Films with (110) faces: mean nearest-neighbour distance and surface energy

The following table gathers 19 films with (110) faces, together with their mean nearest-neighbour distance and surface energy as calculated at the SevenNet-0 level in SevenNet 0.13.0.

```json
[
  {"crystal": "SnPb3Te3Se(110)", "crystal structure": "P4/mmm", "film": "16.1 Å", "mean nearest-neighbour distance (Å)": 3.076, "surface energy (J/m²)": 0.1},
  {"crystal": "YIr(110)", "crystal structure": "CsCl type", "film": "19.1 Å", "mean nearest-neighbour distance (Å)": 2.936, "surface energy (J/m²)": 1.1},
  {"crystal": "Al(110)", "crystal structure": "fcc", "film": "11.4 Å", "mean nearest-neighbour distance (Å)": 2.788, "surface energy (J/m²)": 0.7},
  {"crystal": "W(110)", "crystal structure": "bcc", "film": "11.2 Å", "mean nearest-neighbour distance (Å)": 2.689, "surface energy (J/m²)": 3.4},
  {"crystal": "MnPt(110)", "crystal structure": "P4/mmm", "film": "10.1 Å", "mean nearest-neighbour distance (Å)": 2.656, "surface energy (J/m²)": 1.2},
  {"crystal": "AlPd(110)", "crystal structure": "CsCl type", "film": "12.9 Å", "mean nearest-neighbour distance (Å)": 2.620, "surface energy (J/m²)": 1.0},
  {"crystal": "InAgSe2(110)", "crystal structure": "I-42d", "film": "8.6 Å", "mean nearest-neighbour distance (Å)": 2.592, "surface energy (J/m²)": 0.2},
  {"crystal": "TiRu(110)", "crystal structure": "CsCl type", "film": "6.5 Å", "mean nearest-neighbour distance (Å)": 2.568, "surface energy (J/m²)": 1.8},
  {"crystal": "ScCoSn(110)", "crystal structure": "Fmmm", "film": "9.1 Å", "mean nearest-neighbour distance (Å)": 2.566, "surface energy (J/m²)": 1.0},
  {"crystal": "Na2ClF(110)", "crystal structure": "P4/mmm", "film": "10.6 Å", "mean nearest-neighbour distance (Å)": 2.479, "surface energy (J/m²)": 0.1},
  {"crystal": "TaAlNiRu(110)", "crystal structure": "P4mm", "film": "4.3 Å", "mean nearest-neighbour distance (Å)": 2.472, "surface energy (J/m²)": 1.7},
  {"crystal": "Ni3Pd(110)", "crystal structure": "Pmmm", "film": "8.3 Å", "mean nearest-neighbour distance (Å)": 2.468, "surface energy (J/m²)": 1.4},
  {"crystal": "AlCo(110)", "crystal structure": "CsCl type", "film": "10.0 Å", "mean nearest-neighbour distance (Å)": 2.425, "surface energy (J/m²)": 2.0},
  {"crystal": "CoRuSi2(110)", "crystal structure": "P4/mmm", "film": "4.1 Å", "mean nearest-neighbour distance (Å)": 2.359, "surface energy (J/m²)": 1.0},
  {"crystal": "CoSi2(110)", "crystal structure": "fluorite", "film": "3.8 Å", "mean nearest-neighbour distance (Å)": 2.277, "surface energy (J/m²)": 1.2},
  {"crystal": "LaSO(110)", "crystal structure": "Cmce", "film": "13.4 Å", "mean nearest-neighbour distance (Å)": 2.240, "surface energy (J/m²)": 0.7},
  {"crystal": "YScInN3(110)", "crystal structure": "I4mm", "film": "4.7 Å", "mean nearest-neighbour distance (Å)": 2.223, "surface energy (J/m²)": 0.8},
  {"crystal": "Sc2InN3(110)", "crystal structure": "I4/mmm", "film": "9.1 Å", "mean nearest-neighbour distance (Å)": 2.208, "surface energy (J/m²)": 0.9},
  {"crystal": "NbBiO4(110)", "crystal structure": "Cmc2_1", "film": "11.3 Å", "mean nearest-neighbour distance (Å)": 2.010, "surface energy (J/m²)": 0.4}
]
```

Knowing the surface energy of a crystal here tells you little about its mean nearest-neighbour distance, since the two show no clear connection.